Distance to the site's neighbours, change in volume per atom and substitution energy of indium-doped crystals

Each row of the table is one of 9 indium-doped crystals. The columns hold distance to the site's neighbours, change in volume per atom and substitution energy. These were obtained from calculations with PET-OMAD-S in UPET 0.3.1.

| crystal | crystal structure | defect | mean distance to neighbours (Å) | change in volume (%) | substitution energy (eV) |
|---|---|---|---|---|---|
| TiIrO4 | Cmmm | In-doped, cell of 24 atoms | 2.13 | 2.38 | -1.702 |
| AlGeP | P3m1 | In-doped, cell of 24 atoms | 2.57 | 2.05 | 1.209 |
| Si5Ge3 | Cm | In-doped, cell of 32 atoms | 2.53 | 1.94 | 0.947 |
| LaSi2 | I4_1/amd | In-doped, cell of 30 atoms | 2.57 | 1.77 | 0.322 |
| TiAl5Ru6 | Cmmm | In-doped, cell of 36 atoms | 2.66 | 1.37 | 1.847 |
| Si3Ge | R3m | In-doped, +1.5% biaxial strain in the (0001) plane, cell of 28 atoms | 2.57 | 0.94 | 0.660 |
| Cd3Se2S | P-3m1 | In-doped, cell of 24 atoms | 2.80 | 0.39 | -0.172 |
| IrSn2 | fluorite | In-doped, cell of 24 atoms | 2.78 | -0.11 | 0.202 |
| La2Mg17 | P6_3/mmc | In-doped, cell of 38 atoms | 3.22 | -0.41 | -0.659 |

- Of all crystals in the table, In-doped TiIrO4 has the largest change in volume per atom, with 2.38 %. In-doped La2Mg17 has the smallest, with -0.41 %.
- Crystals with a larger distance to the site's neighbours mostly have a smaller change in volume per atom.
- The tendency does not hold for every pair. For In-doped AlGeP, the distance to the site's neighbours is larger than for In-doped Si5Ge3 (2.57 Å and 2.53 Å), but the change in volume per atom is larger (2.05 % and 1.94 %).

The defects are neutral. Their energies refer to atoms exchanged with the pure elements.